This table gives calculated formation energy, density and volume per atom of 15 crystals of space group R3m. The calculations were done with PBE in VASP. The mean atomic mass needs no calculation, since it follows from each formula.

```
crystal      mean atomic mass (u)  formation energy (eV/atom)  density (g/cm³)  volume per atom (Å³)
LiFe3Co3Ge4                 58.34                       -0.19              7.7                 12.60
In5P4N                      71.20                       -0.07              4.9                 24.30
Co3Sn2SeS                   75.04                       -0.28              7.7                 16.25
ZnCuSe2                     71.72                       -0.39              5.4                 22.21
Sn4PbTe4S                  122.45                       -0.33              6.4                 31.88
AlGaIn2Sb4                 101.67                       -0.13              5.1                 33.25
NiSnAs2                     81.81                       -0.02              5.8                 23.50
Mg2HfTiO6                   37.10                       -2.77              4.7                 13.06
Hg7SeS6                    119.68                       -0.13              7.2                 27.55
HfTi3MoN5                   48.81                       -1.40              8.0                 10.14
Al4Ga3As7                   60.11                       -0.43              4.2                 23.62
KScTeS                      60.93                       -1.47              3.6                 27.81
BaHfCCl                     90.82                       -0.81              7.2                 20.97
Zn2SeS                      60.45                       -0.74              4.6                 21.85
ZnPb4Se4S4                 102.95                       -0.15              6.0                 28.32
```

Volume per atom and mean atomic mass mostly change together, with larger volumes per atom going along with higher mean atomic masses. The trend does not always hold. Al4Ga3As7 has a larger volume per atom than Co3Sn2SeS (23.62 Å³ against 16.25 Å³), yet its mean atomic mass is lower: 60.11 u compared with 75.04 u. A further case is KScTeS against BaHfCCl. Although KScTeS has the larger volume per atom (27.81 Å³ versus 20.97 Å³), its mean atomic mass is lower, at 60.93 u compared with 90.82 u for BaHfCCl. The largest volume per atom belongs to AlGaIn2Sb4 with 33.25 Å³, the smallest volume per atom to HfTi3MoN5 with 10.14 Å³.

With PBE, calculated volumes typically come out slightly large, and the densities correspondingly slightly low.